This table holds calculated values for 7 films that contain phosphorus. It gives their minimum direct gap, electron affinity and ionisation energy. PBE+D3(BJ) in SIESTA 5.4.2 was used. Relaxation of the structures was done earlier, with r2SCAN.

| crystal | crystal structure | film | minimum direct gap (eV) | electron affinity (eV) | ionisation energy (eV) |
|---|---|---|---|---|---|
| In3AsP2(11-20) | P3m1 | 4.3 Å | 2.1 | 3.34 | 5.178 |
| CsCd4P3(11-20) | R-3m | 10.9 Å | 0.3 | 3.40 | 3.693 |
| Ga6Sb2AsP3(100) | C2 | 12.3 Å | 0.9 | 3.84 | 4.769 |
| MgGeP2(010) | Pna2_1 | 8.2 Å | 1.6 | 3.87 | 5.314 |
| Al2AsP(11-20) | R3m | 7.9 Å | 1.6 | 4.07 | 5.374 |
| InB3Sb2P2(11-20) | R3m | 7.4 Å | 0.9 | 4.25 | 4.881 |
| In5Sb2AsP2(010) | Cm | 6.5 Å | 0.7 | 4.28 | 4.772 |

The largest value of the minimum direct gap is 2.1 eV, for In3AsP2(11-20). The smallest is 0.3 eV, for CsCd4P3(11-20). Crystals with a higher ionisation energy mostly have a larger minimum direct gap. The tendency does not hold for Al2AsP(11-20) and In3AsP2(11-20). The ionisation energy of Al2AsP(11-20) is higher (5.374 eV, against 5.178 eV for In3AsP2(11-20)). Its minimum direct gap is smaller (1.6 eV, against 2.1 eV). The mean minimum direct gap is 0.8 eV for the crystals that contain antimony. There are 3 of them. The mean for all other crystals is 1.4 eV.